For 9 crystals that contain platinum, we calculated the effective electron mass, effective hole mass and minimum direct gap with GLLB-SC, running GPAW 26.7.0. Here is what came out. For the geometry, we relied on structures relaxed earlier with PBEsol. The mean atomic mass is given by the formula of each crystal and is not an output of the calculations.

```
crystal         structure  mean atomic mass (u)  electron mass (mₑ)  hole mass (mₑ)  minimum direct gap (eV)
Li8PtO6               R-3                    23                2.86             3.1                     3.75
Ti4PdPt3Ge4         P-43m                    98                1.29             0.7                     1.24
Ti4PdPt3Sn4         P-43m                   113                1.04             0.8                     0.95
Cs2PtCl6            Fm-3m                    75                1.03             4.5                     3.59
ZrPtGe       half-Heusler                   120                0.91             0.4                     2.29
HfPtSi       half-Heusler                   134                0.91             0.4                     2.62
HfPtGe       half-Heusler                   149                0.85             0.3                     1.73
Ti2Pt2SiGe            R3m                    98                0.59             0.7                     1.85
TiPtGe       half-Heusler                   105                0.55             0.6                     2.32
```

Where the mean atomic mass is higher, the effective hole mass is usually smaller. The trend does not hold for Ti4PdPt3Sn4 compared with Ti4PdPt3Ge4. With 113 u against 98 u, Ti4PdPt3Sn4 has the higher mean atomic mass, but its effective hole mass of 0.8 mₑ is larger than that of Ti4PdPt3Ge4, which is 0.7 mₑ.

At the top end of the effective hole mass column is Cs2PtCl6 (4.5 mₑ), and at the bottom end is HfPtGe (0.3 mₑ). If we take only the 5 crystals that contain germanium, their mean effective hole mass is 0.5 mₑ, while the rest of the table averages 2.2 mₑ. For TiPtGe 0.6 mₑ, ZrPtGe 0.4 mₑ, HfPtGe 0.3 mₑ, with one element swapped for the next one down the group, the effective hole mass decreases step by step.